Calculated density, band gap and volume per atom of crystals of space group P4/mmm that contain oxygen

For 15 crystals of space group P4/mmm that contain oxygen, the density, band gap and volume per atom were calculated with SCAN using VASP 6.6.1, and the results are collected in the table below. The mean atomic mass is derived from the formula alone and is included for reference.

| crystal | density (g/cm³) | mean atomic mass (u) | band gap (eV) | volume per atom (Å³) |
|---|---|---|---|---|
| BaZrSeO2 | 5.716 | 67.90 | 2.111 | 19.7 |
| ZrPbSeO2 | 7.201 | 81.88 | 1.169 | 18.9 |
| SrCaO2 | 3.819 | 39.92 | 1.293 | 17.4 |
| NbOF2 | 3.711 | 36.73 | 0.000 | 16.4 |
| Ba2NbBiO6 | 7.019 | 67.25 | 0.000 | 15.9 |
| SrAgO2 | 6.399 | 56.87 | 0.000 | 14.8 |
| Ba2ZrHfO6 | 7.299 | 64.04 | 3.837 | 14.6 |
| Ba2HfTiO6 | 7.316 | 59.70 | 2.189 | 13.6 |
| Hf2InAuO6 | 9.812 | 76.48 | 0.000 | 12.9 |
| Hf2InCuO6 | 8.142 | 63.13 | 0.000 | 12.9 |
| Sr2HfTiO6 | 6.419 | 49.76 | 2.239 | 12.9 |
| Ca2HfTiO6 | 5.363 | 40.25 | 2.070 | 12.5 |
| BaZrAl2O6 | 6.031 | 37.85 | 2.114 | 10.4 |
| CuScO2 | 5.613 | 35.12 | 0.000 | 10.4 |
| SrTiAl2O6 | 4.859 | 28.54 | 0.520 | 9.8 |

- The density does not appear to follow the band gap in any consistent way here.
- Averaged over the 4 crystals that contain zirconium, the band gap is 2.308 eV. The remaining crystals average 0.756 eV.
- No monotonic trend in the band gap is seen when a single element is taken down its group: Ca2HfTiO6 2.070 eV, Sr2HfTiO6 2.239 eV, Ba2HfTiO6 2.189 eV.